### Table of mean nearest-neighbour distance and elastic constant C33 for crystals that contain platinum

For each of 11 crystals that contain platinum, the table gives the mean nearest-neighbour distance and elastic constant C33 as calculated with MACE-MPA-0 in MACE.

| crystal | structure | mean nearest-neighbour distance (Å) | C33 (GPa) |
|---|---|---|---|
| NiPtSi | P3m1 | 2.346 | 166.1 |
| CoCu3Pt2 | P3m1 | 2.578 | 297.9 |
| Pd5Pt3Si4 | P3m1 | 2.452 | 148.4 |
| MnNi9PtRu | P4mm | 2.533 | 279.0 |
| Pt2SeO | P4/mmm | 2.473 | 264.9 |
| ZnInCdPt | P4mm | 2.783 | 188.2 |
| Al2PtIr | P4/mmm | 2.639 | 330.9 |
| Al3Cu2Pt | P4/mmm | 2.611 | 223.6 |
| Mg2AgPt | P4/mmm | 2.787 | 101.1 |
| CoCuPt | P3m1 | 2.568 | 305.9 |
| NiPd2PtGe2 | P-4m2 | 2.459 | 270.3 |

No clear relation between elastic constant C33 and mean nearest-neighbour distance appears in this table. Extremes of mean nearest-neighbour distance: maximum 2.787 Å (Mg2AgPt), minimum 2.346 Å (NiPtSi).